## Calculated volume per atom and density for crystals of two elements

The volume per atom and density tabulated here were calculated for 9 crystals of two elements. The calculations used SevenNet-0 and were run in SevenNet 0.13.0. Unlike the other columns, the mean atomic mass is taken from the formula rather than from the calculations.

| crystal | structure | mean atomic mass (u) | volume per atom (Å³) | density (g/cm³) |
|---|---|---|---|---|
| Hf3N2 | R3m | 112.70 | 14.4 | 13.01 |
| FeMo3 | Fm-3m | 85.92 | 15.0 | 9.50 |
| LaCo5 | P6/mmm | 72.26 | 14.5 | 8.26 |
| WB2 | P6_3/mmc | 68.49 | 9.3 | 12.26 |
| In2O3 | Pbca | 55.53 | 13.1 | 7.06 |
| Cu3N | ReO3 type | 51.16 | 13.9 | 6.12 |
| Al3Ni2 | P4/mmm | 39.67 | 12.9 | 5.10 |
| NiO | CsCl type | 37.35 | 8.6 | 7.22 |
| VC | rock salt | 31.48 | 9.0 | 5.83 |

As a rule, though not without exceptions, the crystals with a larger volume per atom are also those with a higher mean atomic mass. An exception is Cu3N compared with WB2: although the volume per atom of Cu3N is larger (13.9 Å³ against 9.3 Å³), its mean atomic mass is lower (51.16 u against 68.49 u). The volume per atom ranges from 8.6 Å³ for NiO up to 15.0 Å³ for FeMo3.